Crystals that contain nickel: volume per atom, longitudinal speed of sound, density and maximum zone-centre phonon frequency without LO shift

For 6 crystals that contain nickel, the volume per atom, longitudinal speed of sound, density and maximum zone-centre phonon frequency without LO shift were computed with MACE-MPA-0, using MACE. The results are given in the table.

```
crystal            volume per atom (Å³)  longitudinal speed of sound (km/s)  density (g/cm³)  max. phonon at Γ, no LO shift (cm⁻¹)
TiNi4SiO8 (F-43m)                 10.13                                 7.3              5.1                                 758.5
NiPdSi2 (P2_1/m)                  13.39                                 6.0              6.9                                 352.2
Co2NiIrGe4 (Pm)                   14.10                                 4.8              9.7                                 255.3
Fe2CoNi (P2/m)                    11.46                                 5.2              8.3                                 245.3
Co4Ni3Mo (P-4m2)                  11.36                                 6.3              9.3                                 236.6
CoNi3Cu2Sn2 (Pm)                  13.29                                 4.8              9.4                                 221.4
```

The longitudinal speed of sound and the density tend to move in opposite directions here: a higher longitudinal speed of sound usually comes with a lower density. Co4Ni3Mo and NiPdSi2 go against this trend. Co4Ni3Mo has the higher longitudinal speed of sound of the two (6.3 km/s against 6.0 km/s), yet its density (9.3 g/cm³) is higher than that of NiPdSi2 (6.9 g/cm³).